Calculations with r2SCAN+rVV10 in VASP gave band gap, density and volume per atom for 10 crystals of space group Cm that contain sulfur, as tabulated below. The mean atomic mass column is derived from the formula and was not calculated.

| crystal | mean atomic mass (u) | band gap (eV) | density (g/cm³) | volume per atom (Å³) |
|---|---|---|---|---|
| Na4Se5S | 51.9 | 0.9 | 3.634 | 23.71 |
| VSn2Se5S | 79.5 | 0.0 | 5.414 | 24.37 |
| ZrMo2S6 | 52.8 | 0.0 | 4.545 | 19.30 |
| WMoSe2S2 | 83.6 | 1.0 | 7.140 | 19.45 |
| In2SeS | 85.2 | 1.0 | 5.059 | 27.96 |
| NbMo2S6 | 53.0 | 0.0 | 4.813 | 18.29 |
| Mo2Sn2Se3S5 | 68.9 | 0.0 | 5.020 | 22.78 |
| As4Te3S3 | 77.9 | 0.6 | 5.105 | 25.33 |
| Bi3SbTe2Se2S2 | 122.6 | 0.3 | 6.830 | 29.81 |
| ZnCd3Se2S2 | 78.1 | 1.4 | 5.136 | 25.25 |

Of all entries, Bi3SbTe2Se2S2 shows the largest volume per atom and NbMo2S6 the smallest: 29.81 Å³ against 18.29 Å³. Crystals with a larger volume per atom mostly have a higher mean atomic mass as well. As4Te3S3 and WMoSe2S2 do not fit this pattern. Volume per atom is larger for As4Te3S3 (25.33 Å³ against 19.45 Å³), while its mean atomic mass is lower (77.9 u against 83.6 u). Averaged over the 4 crystals that contain molybdenum, volume per atom is 19.95 Å³. Over the other crystals it is 26.07 Å³. ZrMo2S6 and WMoSe2S2 have nearly the same volume per atom, 19.30 Å³ and 19.45 Å³, but clearly different mean atomic mass: 52.8 u against 83.6 u.